For 8 crystals of two elements, the table gives the maximum atomic spin moment, elastic constant C11 and band gap as calculated with r2SCAN+rVV10 in the unnamed code.

| crystal | structure | max. spin moment of an atom (μB) | C11 (GPa) | band gap (eV) |
|---|---|---|---|---|
| Co3W | Cu3Au type | 0.5 | 452.6 | 0.000 |
| TiCo | CsCl type | 1.4 | 283.5 | 0.000 |
| NiCl2 | R-3m | 1.6 | 107.5 | 2.210 |
| CoCl2 | R-3m | 2.6 | 82.5 | 1.513 |
| MnAl | P4/mmm | 2.7 | 307.5 | 0.000 |
| FeCo3 | Cu3Au type | 2.9 | 240.6 | 0.000 |
| FeCo | CsCl type | 3.1 | 311.0 | 0.000 |
| FeIr3 | Cu3Au type | 3.2 | 462.1 | 0.000 |

Elastic constant C11 and band gap mostly run opposite: a higher elastic constant C11 usually comes with a smaller band gap. Not all crystals follow this. NiCl2 has a higher elastic constant C11 than CoCl2 (107.5 GPa against 82.5 GPa) but a larger band gap (2.210 eV against 1.513 eV). FeIr3 has the highest elastic constant C11 in the table, 462.1 GPa, and CoCl2 the lowest elastic constant C11, 82.5 GPa.